For 9 crystals that contain copper, the density of states near the Fermi level, Fermi velocity and basal-plane product of resistivity and mean free path were calculated with r2SCAN, using the unnamed plane-wave code, and are summarised in the table.

```
crystal           DOS within 0.2 eV of the Fermi level (states/eV per atom)  mean Fermi velocity (×10⁵ m/s)  basal-plane product of resistivity and mean free path (×10⁻¹⁶ Ω m²)
CuPt (I4_1/amd)                                                        0.72                            3.05                                                                14.69
NiCuRu2 (P3m1)                                                         1.03                            3.26                                                                 6.73
Ti2CuW (P4/mmm)                                                        0.95                            3.42                                                                 7.74
NbCu2Pt (P4/mmm)                                                       1.08                            3.43                                                                 5.82
La2CuAu (P4/mmm)                                                       0.83                            4.60                                                                11.01
GaNiCu (P3m1)                                                          0.53                            5.03                                                                 8.57
NiCu3 (P-6m2)                                                          0.49                            5.75                                                                 6.14
InNiCu2 (P4/mmm)                                                       0.46                            6.29                                                                 7.66
Cu3Ge (I4/mmm)                                                         0.24                            8.95                                                                 8.59
```

- A higher Fermi velocity mostly goes with a lower density of states near the Fermi level.
- One departure from this is found for NbCu2Pt compared with CuPt. The Fermi velocity is higher for NbCu2Pt (3.43 ×10⁵ m/s against 3.05 ×10⁵ m/s), but the density of states near the Fermi level is higher (1.08 states/eV per atom against 0.72 states/eV per atom).
- Values of the density of states near the Fermi level range from 0.24 states/eV per atom for Cu3Ge to 1.08 states/eV per atom for NbCu2Pt.